Calculations with rigid-ion Morse in LAMMPS 22 Jul 2025 supply the lattice parameter a, Young's modulus, Debye temperature and bulk modulus of 10 crystals of space group R3c, and the table collects the results.

| crystal | a (Å) | Young's modulus (GPa) | elastic Debye temperature (K) | bulk modulus (GPa) |
|---|---|---|---|---|
| ZrMnO3 | 5.43 | 237.5 | 606 | 176.57 |
| MnSnO3 | 5.37 | 229.4 | 554 | 166.45 |
| ZrZnO3 | 5.26 | 250.7 | 601 | 180.24 |
| CoSnO3 | 5.23 | 242.5 | 560 | 174.34 |
| NiSnO3 | 5.20 | 255.4 | 573 | 187.14 |
| MgTiO3 | 5.11 | 264.2 | 788 | 194.77 |
| ScAlO3 | 5.05 | 272.9 | 796 | 211.50 |
| CrFeO3 | 4.98 | 294.7 | 720 | 233.37 |
| MgSiO3 | 4.92 | 243.6 | 801 | 208.30 |
| ZnSiO3 | 4.87 | 198.3 | 606 | 189.60 |

The two ends of the table in lattice parameter a are ZrMnO3, with 5.43 Å, and ZnSiO3, with 4.87 Å, the former having the largest lattice parameter a and the latter the smallest lattice parameter a. If we order the crystals by lattice parameter a, we see that those with a larger lattice parameter a mostly have a lower bulk modulus, though not in every case. Compare ScAlO3 with ZnSiO3: ScAlO3 has the larger lattice parameter a, 5.05 Å against 4.87 Å, while its bulk modulus of 211.50 GPa is higher than the 189.60 GPa of ZnSiO3. Averaged over the 3 crystals that contain tin, the lattice parameter a comes to 5.27 Å. The remaining crystals give a mean of 5.09 Å.